**Computed density and volume per atom for crystals of space group R3m**

Using SevenNet 0.13.0 and SevenNet-l3i5, we obtained the density and volume per atom of 14 crystals of space group R3m, listed in the table that follows. The mean atomic mass needs no calculation beyond the formula of each crystal.

\begin{tabular}{lrrr}
\hline
crystal & mean atomic mass (u) & density (g/cm³) & volume per atom (Å³) \\
\hline
Al5Sb4As & 69.69 & 3.990 & 29.0 \\
GaTlAsP & 95.00 & 6.072 & 26.0 \\
Si4Ge & 36.99 & 2.921 & 21.0 \\
ZrSnTe3 & 118.55 & 5.244 & 37.5 \\
AlGaIn2As4 & 78.25 & 4.871 & 26.7 \\
CdSnSb2 & 118.66 & 5.421 & 36.3 \\
Hg5Te2Se2S & 144.82 & 7.394 & 32.5 \\
Cd4Te3Se & 113.93 & 5.443 & 34.8 \\
Al2Ga3SbAs4 & 68.46 & 4.575 & 24.8 \\
Mg8Se5S3 & 42.84 & 2.793 & 25.5 \\
Al4SbAsP2 & 45.82 & 3.234 & 23.5 \\
Zn2TeS & 72.60 & 4.831 & 25.0 \\
GaCuO2 & 41.32 & 5.538 & 12.4 \\
HgCdSe2 & 117.74 & 6.424 & 30.4 \\
\hline
\end{tabular}

As a rule, though not a strict one, the mean atomic mass increases along with the volume per atom. One exception is given by Al5Sb4As and GaTlAsP: the volume per atom is larger for Al5Sb4As (29.0 Å³) than for GaTlAsP (26.0 Å³), while the mean atomic mass is lower for Al5Sb4As (69.69 u) than for GaTlAsP (95.00 u).

Another case runs against the tendency as well. Although the volume per atom of ZrSnTe3 (37.5 Å³) is larger than that of Hg5Te2Se2S (32.5 Å³), the mean atomic mass of ZrSnTe3 is lower than that of Hg5Te2Se2S, with 118.55 u against 144.82 u. Looking at the volume per atom, the largest value belongs to ZrSnTe3 (37.5 Å³) and the smallest to GaCuO2 (12.4 Å³). Although their volume per atom is nearly identical, 26.0 Å³ for GaTlAsP and 25.5 Å³ for Mg8Se5S3, the two differ clearly in mean atomic mass, with 95.00 u and 42.84 u. The mean volume per atom is 33.8 Å³ among the 3 entries that contain cadmium and 25.8 Å³ among those that do not.